Table of change in volume per atom, maximum atomic spin moment and distance to the site's neighbours for point defects in crystals that contain palladium

Consider 7 point defects in crystals that contain palladium. For each of them, change in volume per atom, maximum atomic spin moment and distance to the site's neighbours were calculated with PBE, using the unnamed plane-wave code, and the results are collected in the table.

\begin{tabular}{lrrrrr}
\hline
crystal & crystal structure & defect & change in volume (\%) & max. spin moment of an atom (μB) & mean distance to neighbours (Å) \\
\hline
NiAgAuPd & Cm & 25\% Cu & -1.48 & 0.292 & 2.758 \\
Li2PdO2 & Immm & 4.17\% N & 0.36 & 0.368 & 2.059 \\
CoNiPdPt & Pmmm & 25\% Al & 1.03 & 1.974 & 2.695 \\
Fe2CoPd & P4/mmm & 12.5\% Cu & 0.22 & 2.880 & 2.579 \\
FePd & R-3m & 12.5\% Ag & 0.97 & 2.952 & 2.722 \\
FeCoPd2 & Pmmm & Mn-doped, cell of 32 atoms & 0.40 & 3.696 & 2.715 \\
GdPd2P2 & I4/mmm & Pt-doped, cell of 25 atoms & 0.20 & 6.893 & 2.470 \\
\hline
\end{tabular}

No clear connection between maximum atomic spin moment and distance to the site's neighbours can be read from these values. Reading down the column, NiAgAuPd with 25% Cu has the largest distance to the site's neighbours, 2.758 Å, and Li2PdO2 with 4.17% N the smallest, 2.059 Å.